## Crystals that contain carbon: calculated densities of states near the Fermi level

Using VASP at the r2SCAN level, we calculated the densities of states near the Fermi level of 7 crystals that contain carbon. The results are tabulated below. Before these calculations, all structures had been relaxed with PBEsol. Unlike the other columns, the mean atomic mass requires no calculation, as it is fixed by the formula.

```
crystal,structure,mean atomic mass (u),DOS within 0.2 eV of the Fermi level (states/eV per atom)
ZrHf2C3,I4/mmm,80.71,0.1
HfNbCN,P-6m2,74.35,0.4
La3Mn3Al2C2,P-4m2,65.95,0.6
YHfC4,Pmmm,52.57,0.2
ZrSi3Ge2C2,Pmm2,43.10,0.3
Si3Ge2C,P3m1,40.25,0.1
CoCuBC,Amm2,36.33,0.5
```

Sorting by mean atomic mass does not bring the density of states near the Fermi level into any recognisable order.